For 13 films that contain zinc, we calculated the minimum direct gap, electron affinity and ionisation energy with HSE06, using VASP 6.6.1. The results are collected in the table that follows. The atomic positions and cell shapes come from an earlier relaxation with PBEsol, a different method from the one used for the values themselves.

| crystal | crystal structure | film | minimum direct gap (eV) | electron affinity (eV) | ionisation energy (eV) |
|---|---|---|---|---|---|
| MgZnO2(001) | – | 11 Å, Zn at the surface | 4.42 | 2.52 | 5.50 |
| ZnSnAs2(110) | I-42d | 4.1 Å | 1.88 | 4.00 | 5.50 |
| Mg3ZnO4(010) | C2/m | 6.0 Å | 3.00 | 2.81 | 5.81 |
| Zn2CdTe2Se(11-20) | P3m1 | 6.4 Å | 2.60 | 3.42 | 5.91 |
| Zn2SeO(110) | – | 8 Å, O at the surface | 1.63 | 4.37 | 6.00 |
| MgZnTe2(110) | – | 11 Å, Te at the surface | 2.99 | 3.17 | 6.02 |
| Mg2Zn2Se3O(11-20) | – | 8 Å, O at the surface | 2.74 | 3.30 | 6.04 |
| Zn2TeSe(11-20) | P3m1 | 4.1 Å | 3.66 | 2.69 | 6.35 |
| Zn3Cd2SeS4(11-20) | R3m | 7.9 Å | 3.00 | 3.60 | 6.60 |
| CdZnS2(11-20) | R3m | 7.9 Å | 3.14 | 3.55 | 6.70 |
| ScZnAlO4(11-20) | R3m | 8.0 Å | 4.86 | 2.23 | 6.99 |
| ZnS(11-20) | wurtzite | 3.8 Å | 4.32 | 2.68 | 7.00 |
| Zn3W3S4O8(001) | – | 7 Å, S at the surface | 2.79 | 4.74 | 7.51 |

No crystal here exceeds ScZnAlO4(11-20) in minimum direct gap, which reaches 4.86 eV, and none falls below Zn2SeO(110), at 1.63 eV. Crystals with a larger electron affinity tend to have a smaller minimum direct gap. One exception is Zn3Cd2SeS4(11-20). Its electron affinity of 3.60 eV is larger than the 3.30 eV of Mg2Zn2Se3O(11-20), but its minimum direct gap, at 3.00 eV, is larger than that of Mg2Zn2Se3O(11-20), at 2.74 eV.